Substitution energy and distance to the site's neighbours for point defects in crystals that contain tungsten, as calculated

The following table holds 13 point defects in crystals that contain tungsten. For each of them the substitution energy and distance to the site's neighbours were calculated with PET-OMat-S, and the program used was UPET 0.3.1.

```
crystal    crystal structure                             defect  substitution energy (eV)  mean distance to neighbours (Å)
W                        bcc         Bi-doped, cell of 32 atoms                     3.947                             2.85
TaWMo2N4               P-6m2         Sn-doped, cell of 32 atoms                     3.833                             2.39
NiWP                   P-62m         As-doped, cell of 27 atoms                     1.416                             2.29
Co3W                P6_3/mmc         Zn-doped, cell of 24 atoms                     0.899                             2.58
WMoSe4                     –   P-doped, sheet, cell of 36 atoms                     0.839                             2.45
WSeS                       –  Cl-doped, sheet, cell of 36 atoms                     0.706                             2.51
NbWS4                      –   V-doped, sheet, cell of 36 atoms                     0.508                             2.38
NbAlWC                 P-6m2          B-doped, cell of 32 atoms                    -0.197                             2.19
W3Si5Ge                 Fmm2          V-doped, cell of 27 atoms                    -0.419                             2.61
W2Mo5                   C2/m         Ta-doped, cell of 28 atoms                    -0.534                             2.77
WB2                 P6_3/mmc         Ta-doped, cell of 48 atoms                    -0.877                             2.37
Cu2WP2Cl2                  –  Nb-doped, sheet, cell of 28 atoms                    -1.151                             2.36
WTe2                       –  Sc-doped, sheet, cell of 36 atoms                    -1.862                             2.86
```

If we sort the crystals by substitution energy, their distance to the site's neighbours follows no clear pattern. Of all the crystals in the table, Sc-doped WTe2 has the largest distance to the site's neighbours, 2.86 Å, and B-doped NbAlWC the smallest, 2.19 Å. Each defect is neutral, and its energy assumes that atoms are exchanged with the pure elements.